Listed below are 10 tin-doped crystals, each with its distance to the site's neighbours and change in volume per atom, all calculated with SevenNet-l3i5 as implemented in SevenNet 0.13.0.

| crystal | crystal structure | defect | mean distance to neighbours (Å) | change in volume (%) |
|---|---|---|---|---|
| GaSb | zinc blende | Sn-doped, cell of 32 atoms | 2.67 | -0.2 |
| Al2InSb2As | P3m1 | Sn-doped, cell of 24 atoms | 2.71 | 0.0 |
| SrCuSb | P6_3/mmc | Sn-doped, cell of 24 atoms | 2.59 | 0.2 |
| InAlN2 | I-42d | Sn-doped, cell of 32 atoms | 2.17 | 0.4 |
| GaAgTe2 | I-42d | Sn-doped, cell of 32 atoms | 2.86 | 1.5 |
| WP2 | Cmc2_1 | Sn-doped, cell of 36 atoms | 2.45 | 1.7 |
| GaCuS2 | I-42d | Sn-doped, cell of 32 atoms | 2.50 | 1.9 |
| Ga3Sb2As | P3m1 | Sn-doped, cell of 24 atoms | 2.82 | 2.8 |
| K3Li3AsP | R3m | Sn-doped, cell of 32 atoms | 2.70 | 3.8 |
| MgNi4S8 | R-3m | Sn-doped, cell of 26 atoms | 2.54 | 6.2 |

The change in volume per atom is largest for Sn-doped MgNi4S8, at 6.2 %, and smallest for Sn-doped GaSb, at -0.2 %. The change in volume per atom and the distance to the site's neighbours show no discernible correlation here.